# Results for crystals that contain phosphorus: band gap, Grüneisen parameter, Young's modulus and Poisson's ratio

I calculated the band gap, Grüneisen parameter, Young's modulus and Poisson's ratio of 7 crystals that contain phosphorus with PBEsol, using VASP 6.6.1, and the values are collected below.

```
crystal               band gap (eV)  Grüneisen parameter at 300 K  Young's modulus (GPa)  Poisson's ratio
MgNiP (half-Heusler)            0.0                          2.18                  109.6             0.34
CdP4 (P2_1/c)                   0.2                          0.94                   77.6             0.30
InBP2 (P3m1)                    0.0                          0.47                  110.7             0.29
Ba2PI (R-3m)                    1.1                          1.41                   38.9             0.27
AlGa2SbP2 (P3m1)                0.0                          0.57                   97.9             0.27
Ta4AsP3 (C2)                    0.0                          1.44                  309.5             0.26
SrP (P-62m)                     0.4                          1.23                   71.1             0.26
```

The Young's modulus and the band gap tend to run against each other: a higher Young's modulus mostly comes with a smaller band gap. Of all entries, Ta4AsP3 shows the highest Young's modulus, at 309.5 GPa, while the lowest Young's modulus belongs to Ba2PI, at 38.9 GPa.